This table gives the band gaps of 13 crystals that contain aluminium. The values come from HSE06 calculations run in PySCF. Before these calculations, all structures were relaxed with PBEsol. Unlike the other columns, the mean atomic mass is fixed by the formula.

| crystal | structure | mean atomic mass (u) | band gap (eV) |
|---|---|---|---|
| AlTlSb2 | P-4m2 | 119 | 0.16 |
| Al2In2SbP3 | Pm | 62 | 0.72 |
| AlIn2SbP2 | Imm2 | 73 | 0.95 |
| AlInAs2 | R3m | 73 | 1.27 |
| Ga3AlAs4 | P-43m | 67 | 1.46 |
| AlGaIn2N4 | Pm | 48 | 1.97 |
| Al2HgTe4 | I-4 | 109 | 2.04 |
| Al2AsP | P-4m2 | 40 | 2.04 |
| AlInP2 | Pmn2_1 | 51 | 2.27 |
| Al2InP3 | I-4m2 | 44 | 2.29 |
| Al2GaInN4 | Pm | 37 | 3.06 |
| Sc3AlN4 | P-43m | 27 | 3.76 |
| GaAlN2 | Pmc2_1 | 31 | 4.33 |

The largest band gap in the table belongs to GaAlN2, at 4.33 eV. The smallest belongs to AlTlSb2, at 0.16 eV. In most cases, the crystal with the larger band gap has the lower mean atomic mass. Some pairs break this pattern. Al2HgTe4 and Al2In2SbP3 form an exception. The band gap of Al2HgTe4 is 2.04 eV, against 0.72 eV for Al2In2SbP3. The mean atomic mass of Al2HgTe4 is 109 u, which is higher than the 62 u of Al2In2SbP3. For the 3 crystals that contain antimony, the band gap averages 0.61 eV. For all others it averages 2.45 eV.